Calculated minimum direct gap, electron affinity, surface energy and mean nearest-neighbour distance across films with (11-20) faces

For 10 films with (11-20) faces, the table reports minimum direct gap, electron affinity, surface energy and mean nearest-neighbour distance. All entries come from PBEsol calculations run in VASP.

| crystal | crystal structure | film | minimum direct gap (eV) | electron affinity (eV) | surface energy (J/m²) | mean nearest-neighbour distance (Å) |
|---|---|---|---|---|---|---|
| MgSiO3(11-20) | R3c | 9.7 Å | 3.625 | 3.044 | 1.43 | 1.75 |
| Al2GaN3(11-20) | P3m1 | 9.4 Å | 2.219 | 3.504 | 2.26 | 1.86 |
| MgZnO2(11-20) | R3m | 9.7 Å | 1.956 | 3.693 | 1.24 | 1.93 |
| AlIn3N4(11-20) | P3m1 | 3.4 Å | 1.450 | 4.272 | 1.20 | 1.95 |
| HgSe(11-20) | wurtzite | 4.3 Å | 1.411 | 4.041 | 0.14 | 2.55 |
| Pb2TeSe(11-20) | R-3m | 4.5 Å | 1.309 | 3.508 | 0.28 | 2.88 |
| Cs2PtC2(11-20) | P-3m1 | 5.6 Å | 1.173 | 0.592 | 0.19 | 2.13 |
| Y2AlInN4(11-20) | P3m1 | 9.0 Å | 1.099 | 2.696 | 1.02 | 2.04 |
| ScGaN2(11-20) | R-3m | 7.8 Å | 0.762 | 3.216 | 2.39 | 2.06 |
| Ga3In2P5(11-20) | R3m | 5.9 Å | 0.647 | 4.896 | 0.78 | 2.39 |

Mean nearest-neighbour distance and minimum direct gap tend to move in opposite directions here: where the mean nearest-neighbour distance is larger, the minimum direct gap is usually smaller. Consider HgSe(11-20) and Y2AlInN4(11-20). Although the mean nearest-neighbour distance of HgSe(11-20) is larger (2.55 Å against 2.04 Å), its minimum direct gap is larger: 1.411 eV against 1.099 eV. Pb2TeSe(11-20) is another exception: its mean nearest-neighbour distance is larger than that of ScGaN2(11-20) (2.88 Å vs. 2.06 Å), yet its minimum direct gap is larger (1.309 eV vs. 0.762 eV). MgSiO3(11-20) has the largest minimum direct gap in the table, at 3.625 eV, and Ga3In2P5(11-20) the smallest, at 0.647 eV.